**Crystals of space group C2/m that contain iridium: mean nearest-neighbour distance and lattice parameter c**

The table lists 10 crystals of space group C2/m that contain iridium. For each, it gives the mean nearest-neighbour distance and lattice parameter c. All values were calculated with PBE in CP2K 2026.2.

```
crystal    mean nearest-neighbour distance (Å)  c (Å)
TiIr3O8                                   1.98   4.57
HfIrRu2O8                                 1.99   4.65
IrTe2                                     2.68   5.50
IrSe2                                     2.49   5.09
PtIr                                      2.70   4.80
Ir3RuSi8                                  2.47   7.01
Ir3RuO8                                   1.97   4.52
Al3Ir                                     2.62   4.60
VIr3O8                                    1.95   4.54
Ir3MoO8                                   1.99   4.57
```

The top value of the lattice parameter c belongs to Ir3RuSi8: 7.01 Å. The bottom value belongs to Ir3RuO8: 4.52 Å. The lattice parameter c tends to follow the mean nearest-neighbour distance. Crystals whose mean nearest-neighbour distance is larger mostly have a lattice parameter c that is larger. PtIr and Ir3RuSi8 break this trend. PtIr has the larger mean nearest-neighbour distance of the two, 2.70 Å against 2.47 Å. Yet its lattice parameter c is smaller: 4.80 Å against 7.01 Å. Split the table into two groups. The 5 crystals that contain oxygen have a mean lattice parameter c of 4.57 Å. The rest average 5.40 Å. IrSe2 and Ir3RuSi8 are close in mean nearest-neighbour distance, with 2.49 Å and 2.47 Å. They differ clearly in lattice parameter c. The values are 5.09 Å and 7.01 Å.